The 9 selenium vacancies below are listed with their gap between filled and empty levels, maximum shift of a host atom and outward shift of the neighbours, computed by rev-vdW-DF2 in VASP.

```
crystal    crystal structure                                       defect  gap between filled and empty levels (eV)  max. shift of a host atom (Å)  mean outward shift of neighbours (Å)
PbSe               rock salt                 Se vacancy, cell of 31 atoms                                     0.000                           0.09                                  -0.1
WMo2Se2S4               P3m1  Se vacancy (next to 3 Mo), cell of 35 atoms                                     0.028                           0.06                                  -0.1
CdPbSeS                  R3m                 Se vacancy, cell of 27 atoms                                     0.134                           0.24                                   0.0
HfSnSe4                P-3m1  Se vacancy (next to 3 Sn), cell of 23 atoms                                     0.199                           0.60                                   0.0
WTeSe                   P3m1   Se vacancy (site 4 of 4), cell of 35 atoms                                     0.326                           0.15                                  -0.1
Bi2SeO5                 Aem2                 Se vacancy, cell of 31 atoms                                     0.478                           1.06                                   0.5
Sn2SeS3                   Cm   Se vacancy (site 2 of 2), cell of 23 atoms                                     0.525                           0.67                                   0.0
WSeS                      Pm   Se vacancy (site 4 of 4), cell of 23 atoms                                     0.553                           0.10                                  -0.1
W3MoSe8                 Pmm2   Se vacancy (site 3 of 4), cell of 23 atoms                                     0.580                           0.10                                  -0.1
```

The table shows a broad positive relation between maximum shift of a host atom and outward shift of the neighbours: a larger maximum shift of a host atom usually accompanies a larger outward shift of the neighbours. The maximum shift of a host atom is largest for the Se vacancy in Bi2SeO5 and smallest for the Se vacancy in WMo2Se2S4, at 1.06 Å and 0.06 Å respectively.